Below are the density of states near the Fermi level and formation energy of 10 crystals that contain nitrogen. They were calculated with VASP, using r2SCAN.

| crystal | structure | DOS within 0.2 eV of the Fermi level (states/eV per atom) | formation energy (eV/atom) |
|---|---|---|---|
| Hf3CN2 | Immm | 0.242 | -1.788 |
| Hf2TiCN2 | I4/mmm | 0.262 | -1.748 |
| Ti3Mo2N5 | I4/mmm | 0.502 | -1.273 |
| ZnCuN | half-Heusler | 0.121 | 0.431 |
| TiTa2NbN4 | R3m | 0.418 | -1.282 |
| Zr4HfN5 | Immm | 0.307 | -1.991 |
| TaMo2CN2 | P3m1 | 0.332 | -0.624 |
| Ti2SiN | R-3m | 0.641 | -1.203 |
| Ti2Mo2CN | I-4m2 | 0.801 | -0.662 |
| LiAuPbN2 | P-4m2 | 0.186 | 0.700 |

The calculated density of states near the Fermi level was highest for Ti2Mo2CN (0.801 states/eV per atom) and lowest for ZnCuN (0.121 states/eV per atom). Comparing density of states near the Fermi level with formation energy for these crystals gave no clear tendency in either direction. Of the entries, 5 contain titanium. Their mean density of states near the Fermi level was 0.525 states/eV per atom, compared with 0.238 states/eV per atom for the others.